## Results for crystals of space group Pm that contain carbon: lattice parameter b, formation energy and lattice parameter a

The table below contains 13 crystals of space group Pm that contain carbon, together with their lattice parameter b, formation energy and lattice parameter a as calculated in CP2K with PBE. The column of mean atomic mass requires no calculation, as it is determined by the formula.

```
crystal        b (Å)  mean atomic mass (u)  formation energy (eV/atom)   a (Å)
Si3GeSnC3      3.234                 38.95                      0.2866  5.3536
NbWCN          3.033                 75.69                     -0.3687  5.3153
ZrHf3SiCN2     3.340                 86.85                     -1.1297  5.8651
TaNb2CN2       2.928                 67.80                     -0.9124  5.2344
Si5Ge5C2       3.683                 43.97                      0.4038  6.4232
Ta2Nb4C3N3     3.007                 67.63                     -0.7693  5.9313
Si6GeSn2PbC6   3.246                 47.36                      0.3167  5.3697
NbMoCN         3.006                 53.72                     -0.5076  5.2133
Zr2Hf2Nb2C3N3  3.238                 66.94                     -1.3047  5.6305
HfTa2W3C6      3.135                 97.00                     -0.3735  5.4273
ZrHf3C2N2      3.246                 84.84                     -1.5338  5.6299
HfTa2W2MoC6    3.137                 89.67                     -0.3795  5.4363
Zr3HfNb2C3N3   3.246                 59.67                     -1.2848  5.6399
```

The lattice parameter a broadly follows the lattice parameter b: where the lattice parameter b is larger, the lattice parameter a is mostly larger too. One exception concerns Si6GeSn2PbC6 and Ta2Nb4C3N3. The lattice parameter b is larger for Si6GeSn2PbC6 (3.246 Å) than for Ta2Nb4C3N3 (3.007 Å), while the lattice parameter a of Si6GeSn2PbC6, at 5.3697 Å, is smaller than that of Ta2Nb4C3N3, at 5.9313 Å. Among these crystals, the lattice parameter a of Si5Ge5C2 is the largest, at 6.4232 Å. That of NbMoCN is the smallest, at 5.2133 Å.